For 15 crystals that contain cobalt, net spin moments per atom were calculated with HSE06, using VASP. The table gives the results. Structures come from an earlier relaxation with PBE. Mean atomic masses come from the formulas, not from the calculations.

\begin{tabular}{lrrr}
\hline
crystal & structure & mean atomic mass (u) & net moment per atom (μB) \\
\hline
Co3O4 & Fd-3m & 34.4 & 0.000 \\
CoCO3 & R-3c & 23.8 & 0.000 \\
Co3Sn2S2 & R-3m & 68.3 & 0.143 \\
CoNiF4 & Cmmm & 32.3 & 0.167 \\
NaZr2CoF11 & C2/m & 31.6 & 0.200 \\
Li6CoO4 & P4\_2/nmc & 15.0 & 0.273 \\
CoPb2TeO6 & Fm-3m & 69.7 & 0.300 \\
CoNi2TeO6 & R3 & 40.0 & 0.300 \\
CoNi2WO6 & R3 & 45.6 & 0.300 \\
Cd3CoS4 & Amm2 & 65.6 & 0.375 \\
Co2WMoO8 & P2 & 43.8 & 0.500 \\
CoGe & CsCl type & 65.8 & 0.513 \\
BaSrMnCoO5 & Pmmm & 46.5 & 0.667 \\
LiCoO2 & P4/mmm & 24.5 & 0.999 \\
CoO & rock salt & 37.5 & 1.498 \\
\hline
\end{tabular}

In this table, net spin moment per atom and mean atomic mass show no clear relation.